All values of defect formation energy, maximum shift of a host atom and outward shift of the neighbours in this table come from SevenNet-0 calculations performed with SevenNet on 14 indium vacancies in crystals that contain nitrogen.

```
crystal      crystal structure                                                                                defect  defect formation energy (eV)  max. shift of a host atom (Å)  mean outward shift of neighbours (Å)
Al3InN4                  Pm-3m                                                          In vacancy, cell of 31 atoms                          2.62                          0.123                                 -0.04
Al2InN3                     Cm                                            In vacancy (site 1 of 2), cell of 35 atoms                          5.45                          0.122                                  0.04
Ga2InN3                 P6_3mc                                                          In vacancy, cell of 35 atoms                          5.35                          0.228                                  0.06
In3P2N                    P3m1  In vacancy (next to 1 N), +0.8% biaxial strain in the (0001) plane, cell of 23 atoms                          2.17                          0.392                                  0.08
ScIn3N4                 P4/mmm     In vacancy (site 2 of 2), −3% biaxial strain in the (001) plane, cell of 31 atoms                          0.92                          0.161                                  0.09
GaInN2                    P3m1  In vacancy (site 1 of 2), +2.4% biaxial strain in the (0001) plane, cell of 31 atoms                          5.50                          0.361                                  0.10
Sc3InN4                   R-3m                                                          In vacancy, cell of 31 atoms                          2.66                          0.125                                  0.12
ScInN2                    R-3m                                                          In vacancy, cell of 31 atoms                          1.38                          0.130                                  0.12
GaIn3N4                  P-43m                                                          In vacancy, cell of 31 atoms                          6.12                          0.169                                  0.15
InN                  rock salt                                                          In vacancy, cell of 31 atoms                         -0.29                          0.152                                  0.15
Sc3GaIn3N7                 R3m                                            In vacancy (site 1 of 3), cell of 41 atoms                          1.24                          0.463                                  0.17
Al2In5N7                    C2                                            In vacancy (site 1 of 3), cell of 27 atoms                          5.92                          0.193                                  0.17
In4AsP2N                   R3m                                            In vacancy (next to 1 N), cell of 31 atoms                          2.33                          0.357                                  0.18
Ga2In2AsPN2                 Pm                                            In vacancy (site 4 of 4), cell of 23 atoms                          1.85                          0.454                                  0.37
```

Comparing the defect formation energy with the outward shift of the neighbours across the table reveals no systematic trend. A mean defect formation energy of 1.55 eV is found for the 4 entries that contain scandium, while the remaining entries give 3.70 eV.